## Crystals that contain boron, formation energy, volume per atom and density

The table gives formation energy, volume per atom and density for 16 crystals that contain boron, calculated with rev-vdW-DF2 in VASP 6.6.1. Unlike the other columns, mean atomic mass is taken from the formula, not calculated.

| crystal | formation energy (eV/atom) | volume per atom (Å³) | density (g/cm³) | mean atomic mass (u) |
|---|---|---|---|---|
| B3SbN4 (Pm) | -0.5418 | 9.53 | 4.58 | 26 |
| ScGaB2N4 (P3m1) | -0.3338 | 9.21 | 4.34 | 24 |
| B2SbN3 (Amm2) | -0.2687 | 10.70 | 4.80 | 31 |
| InB3N4 (Imm2) | -0.1605 | 11.39 | 3.70 | 25 |
| AlInBN3 (P3m1) | -0.1204 | 10.28 | 5.24 | 32 |
| InB5P2N4 (Amm2) | 0.0860 | 12.65 | 3.14 | 24 |
| CoBN2 (P-6m2) | 0.0894 | 10.78 | 3.77 | 24 |
| GaBAsN (P-6m2) | 0.1461 | 16.24 | 4.33 | 42 |
| In4B2P3N3 (P3m1) | 0.1742 | 15.99 | 5.33 | 51 |
| BSbN2 (Pmma) | 0.2221 | 12.76 | 5.22 | 40 |
| NiBN2 (P-6m2) | 0.2493 | 11.27 | 3.59 | 24 |
| InB7P8 (Pmm2) | 0.3112 | 17.40 | 2.61 | 27 |
| LiSn2B4 (Amm2) | 0.4402 | 16.23 | 4.20 | 41 |
| InB5P3N3 (P-6m2) | 0.5009 | 14.12 | 2.98 | 25 |
| AlBSb2 (Pmma) | 0.7139 | 26.22 | 4.45 | 70 |
| BS (NiAs type) | 0.7717 | 10.88 | 3.27 | 21 |

A higher formation energy tends to go with a larger volume per atom, though not without exceptions. BS and GaBAsN go against this tendency. The formation energy of BS is 0.7717 eV/atom and that of GaBAsN is 0.1461 eV/atom, but the volume per atom of BS, 10.88 Å³, is smaller than that of GaBAsN, 16.24 Å³.

Of all entries, BS has the highest formation energy (0.7717 eV/atom) and B3SbN4 the lowest (-0.5418 eV/atom). The formation energy averages 0.0036 eV/atom among the 12 crystals that contain nitrogen and 0.5593 eV/atom among the rest.